The table holds 11 crystals of three elements. It lists their volume per atom, formation energy and density of states near the Fermi level. VASP 6.6.1 was used to compute these with PBEsol. Mean atomic mass is taken from the formula. It is not part of the computed results.

| crystal | structure | volume per atom (Å³) | formation energy (eV/atom) | mean atomic mass (u) | DOS within 0.2 eV of the Fermi level (states/eV per atom) |
|---|---|---|---|---|---|
| V4Co4N | Imm2 | 10.75 | -0.2156 | 50.4 | 1.17 |
| Fe2CoNi2 | R3m | 10.70 | 0.0280 | 57.6 | 1.14 |
| Ni3Ag3Sn2 | Amm2 | 15.28 | 0.0153 | 92.1 | 0.56 |
| NbW2Mo2 | Fmm2 | 15.86 | -0.0477 | 130.5 | 0.48 |
| Pd3Bi2Se2 | R-3m | 20.86 | -0.3144 | 127.9 | 0.47 |
| TlCu2Se2 | I4/mmm | 20.18 | -0.2387 | 97.9 | 0.45 |
| TaGaSi | P3_212 | 15.24 | -0.3457 | 92.9 | 0.39 |
| MnCrO4 | Cmmm | 9.16 | -1.8751 | 28.5 | 0.35 |
| LiMgBi | P4/nmm | 22.66 | -0.4037 | 80.1 | 0.21 |
| CaCdSn | P-62m | 25.65 | -0.5520 | 90.4 | 0.14 |
| TaVN2 | Imm2 | 9.60 | -1.3554 | 65.0 | 0.10 |

Crystals with a higher density of states near the Fermi level mostly have a higher formation energy as well. This is a tendency, not a strict rule. V4Co4N and Ni3Ag3Sn2 go against this tendency. V4Co4N has the higher density of states near the Fermi level, 1.17 states/eV per atom against 0.56 states/eV per atom. Yet its formation energy is lower, -0.2156 eV/atom against 0.0153 eV/atom. Of all crystals here, Fe2CoNi2 has the highest formation energy. Its value is 0.0280 eV/atom. The lowest formation energy is that of MnCrO4, at -1.8751 eV/atom.